Computed maximum atomic spin moment, distance to the site's neighbours and gap between filled and empty levels of hydrogen-doped crystals

Below are maximum atomic spin moment, distance to the site's neighbours and gap between filled and empty levels of 10 hydrogen-doped crystals. They come from PBEsol calculations run in the unnamed code.

```
crystal  crystal structure                     defect  max. spin moment of an atom (μB)  mean distance to neighbours (Å)  gap between filled and empty levels (eV)
VTlO3                 Pbcm  H-doped, cell of 40 atoms                              0.54                            1.685                                     0.507
ThO2              fluorite  H-doped, cell of 24 atoms                              0.04                            2.432                                     0.000
Y2O3                  Ia-3  H-doped, cell of 40 atoms                              0.06                            2.344                                     0.508
SiO2                P3_221  H-doped, cell of 27 atoms                              0.10                            1.861                                     1.274
GeO2                P3_121  H-doped, cell of 27 atoms                              0.10                            1.777                                     0.355
SrSiO3    cubic perovskite  H-doped, cell of 40 atoms                              0.15                            1.938                                     0.039
GeNi2O4             spinel  H-doped, cell of 28 atoms                              1.57                            1.640                                     0.115
Ca2SiO4             I4/mmm  H-doped, cell of 35 atoms                              0.10                            1.832                                     0.000
CaSeO4              I4_1/a  H-doped, cell of 24 atoms                              0.37                            2.046                                     0.881
BeO               P4_2/mnm  H-doped, cell of 64 atoms                              0.07                            1.728                                     1.088
```

The distance to the site's neighbours hardly separates H-doped SiO2 (1.861 Å) from H-doped Ca2SiO4 (1.832 Å). The gap between filled and empty levels does, at 1.274 eV and 0.000 eV. Knowing the distance to the site's neighbours of a crystal here says little about its gap between filled and empty levels.